# Calculated minimum optical phonon frequency, elastic constant C11 and transverse speed of sound of crystals of space group P3m1

The data set covers 10 crystals of space group P3m1. For each of them the table gives the minimum optical phonon frequency, elastic constant C11 and transverse speed of sound, calculated with PET-OMat-S in UPET.

```
crystal      min. optical phonon at Γ (cm⁻¹)  C11 (GPa)  transverse speed of sound (km/s)
BeCd5Te4Se2                               21         57                              1.67
CdHg4S5                                   13         72                              1.56
Mg4CdS5                                   26         81                              2.70
Zn4Te2SeS                                 34         83                              2.15
Si5Ge5Sn2                                 39        121                              3.15
AlCoPt                                    88        255                              2.47
Co2NiRh                                  105        342                              3.17
ZrTiVN3                                  140        383                              4.48
Ti2MoCN2                                  92        452                              4.50
HfMoCN                                   151        545                              4.00
```

On the whole, a higher minimum optical phonon frequency goes with a higher elastic constant C11 in this table. Compare BeCd5Te4Se2 with CdHg4S5. With 21 cm⁻¹ against 13 cm⁻¹, BeCd5Te4Se2 has a higher minimum optical phonon frequency, yet its elastic constant C11 of 57 GPa is lower than the 72 GPa of CdHg4S5. Of all the crystals here, HfMoCN has the highest minimum optical phonon frequency (151 cm⁻¹) and CdHg4S5 the lowest minimum optical phonon frequency (13 cm⁻¹). The mean minimum optical phonon frequency comes to 128 cm⁻¹ over the 3 crystals that contain nitrogen, and to 47 cm⁻¹ over all others.